**Young's modulus, transverse speed of sound and longitudinal speed of sound for a set of crystals of space group P3**

Calculations with SevenNet-l3i5 in SevenNet gave the Young's modulus, transverse speed of sound and longitudinal speed of sound of 11 crystals of space group P3, which are listed in the table.

```json
[
  {"crystal": "Ta3V3C2N", "Young's modulus (GPa)": 225.11, "transverse speed of sound (km/s)": 2.8, "longitudinal speed of sound (km/s)": 5.8},
  {"crystal": "SrAlGaGe2O8", "Young's modulus (GPa)": 81.80, "transverse speed of sound (km/s)": 2.9, "longitudinal speed of sound (km/s)": 5.6},
  {"crystal": "Ta2NbC3", "Young's modulus (GPa)": 209.93, "transverse speed of sound (km/s)": 2.6, "longitudinal speed of sound (km/s)": 5.6},
  {"crystal": "Ta3Mo3C2N", "Young's modulus (GPa)": 222.11, "transverse speed of sound (km/s)": 2.6, "longitudinal speed of sound (km/s)": 5.4},
  {"crystal": "Mg4Ta2O9", "Young's modulus (GPa)": 103.04, "transverse speed of sound (km/s)": 2.6, "longitudinal speed of sound (km/s)": 4.7},
  {"crystal": "Ta3W3C2N", "Young's modulus (GPa)": 209.42, "transverse speed of sound (km/s)": 2.2, "longitudinal speed of sound (km/s)": 4.7},
  {"crystal": "Hf3Ta3C2N", "Young's modulus (GPa)": 192.71, "transverse speed of sound (km/s)": 2.3, "longitudinal speed of sound (km/s)": 4.6},
  {"crystal": "K3S2O", "Young's modulus (GPa)": 19.23, "transverse speed of sound (km/s)": 1.9, "longitudinal speed of sound (km/s)": 4.2},
  {"crystal": "Mg6Te4SeS", "Young's modulus (GPa)": 37.30, "transverse speed of sound (km/s)": 2.0, "longitudinal speed of sound (km/s)": 4.0},
  {"crystal": "Zn6Te4SeS", "Young's modulus (GPa)": 49.98, "transverse speed of sound (km/s)": 1.9, "longitudinal speed of sound (km/s)": 3.8},
  {"crystal": "AlGaI6O18", "Young's modulus (GPa)": 40.31, "transverse speed of sound (km/s)": 1.8, "longitudinal speed of sound (km/s)": 3.2}
]
```

A higher Young's modulus tended to go with a higher longitudinal speed of sound in this table. Ta3W3C2N and SrAlGaGe2O8 did not fit this. The Young's modulus of Ta3W3C2N was higher (209.42 GPa against 81.80 GPa), but its longitudinal speed of sound, 4.7 km/s, was lower than the 5.6 km/s of SrAlGaGe2O8. The 5 crystals that contain carbon averaged 211.86 GPa in Young's modulus, while all other crystals averaged 55.28 GPa. The Young's modulus was highest for Ta3V3C2N and lowest for K3S2O, with values of 225.11 GPa and 19.23 GPa.